Calculations with PBE in VASP 6.6.1 were made for 10 films with (001) faces, and the net spin moment per atom, work function and surface energy obtained from them are listed below.

| crystal | crystal structure | film | net moment per atom (μB) | work function (eV) | surface energy (J/m²) |
|---|---|---|---|---|---|
| Ba2RuO4(001) | I4/mmm | 20.4 Å | 0.22 | 2.0 | 0.4 |
| Cr2NiTe4(001) | C2/m | 11.9 Å | 0.84 | 4.6 | 0.8 |
| CrGeTe2(001) | Pnnm | 6.1 Å | 1.00 | 4.5 | 0.5 |
| MnCrAlSb(001) | P2_1 | 9.9 Å | 1.21 | 4.2 | 0.9 |
| VCr2Te4(001) | C2/m | 18.4 Å | 1.28 | 4.7 | 0.8 |
| Co5Ru(001) | P2/m | 18.6 Å | 1.45 | 5.0 | 2.2 |
| FeNi(001) | P2/m | 14.4 Å | 1.66 | 4.8 | 2.0 |
| Fe2Co2Ni(001) | C2/m | 5.5 Å | 1.97 | 4.1 | 2.6 |
| FeCo(001) | Imma | 4.0 Å | 2.29 | 4.7 | 2.2 |
| Fe(001) | bcc | 21.2 Å | 2.35 | 3.9 | 2.5 |

The net spin moment per atom and the surface energy went largely together: a larger net spin moment per atom usually came with a higher surface energy. One exception was CrGeTe2(001): its net spin moment per atom was larger than that of Cr2NiTe4(001) (1.00 μB against 0.84 μB), yet its surface energy, 0.5 J/m², was lower than the 0.8 J/m² of Cr2NiTe4(001). Crystals that contain iron, of which there were 4, had a mean net spin moment per atom of 2.07 μB, compared with 1.00 μB for all others. The net spin moment per atom ranged from 0.22 μB for Ba2RuO4(001) to 2.35 μB for Fe(001).